Films with (010) faces, computed minimum direct gap, electron affinity and ionisation energy

For 7 films with (010) faces, minimum direct gap, electron affinity and ionisation energy were computed. The method was PBE, and the program was GPAW with local orbitals. The table shows the results. The structures used here come from a relaxation with PBEsol. That step came first.

```
crystal         crystal structure                    film  minimum direct gap (eV)  electron affinity (eV)  ionisation energy (eV)
SnSiO4(010)                  Cmmm                   9.7 Å                     1.29                   5.561                     6.8
ZrTiS4(010)                P2_1/m                   7.3 Å                     1.04                   5.036                     6.0
Cu2BrCl(010)               Pmc2_1                   6.6 Å                     1.35                   3.141                     4.5
Hf2TiO6(010)                    –  8 Å, Ti at the surface                     2.24                   2.620                     4.9
Sc2TiSiO7(010)                 Cm                   8.7 Å                     3.79                   2.574                     6.3
ZrHfO4(010)                  Pmmn                   8.9 Å                     3.00                   2.238                     5.2
HfO2(010)                       –  8 Å, Hf at the surface                     1.91                   1.850                     3.8
```

Crystals with a larger minimum direct gap mostly have a smaller electron affinity. Compare Sc2TiSiO7(010) and HfO2(010). For Sc2TiSiO7(010), the minimum direct gap is 3.79 eV, for HfO2(010) it is 1.91 eV. So the minimum direct gap of Sc2TiSiO7(010) is larger. But the electron affinity of Sc2TiSiO7(010), 2.574 eV, is larger than that of HfO2(010), 1.850 eV. The minimum direct gap is largest for Sc2TiSiO7(010) (3.79 eV) and smallest for ZrTiS4(010) (1.04 eV).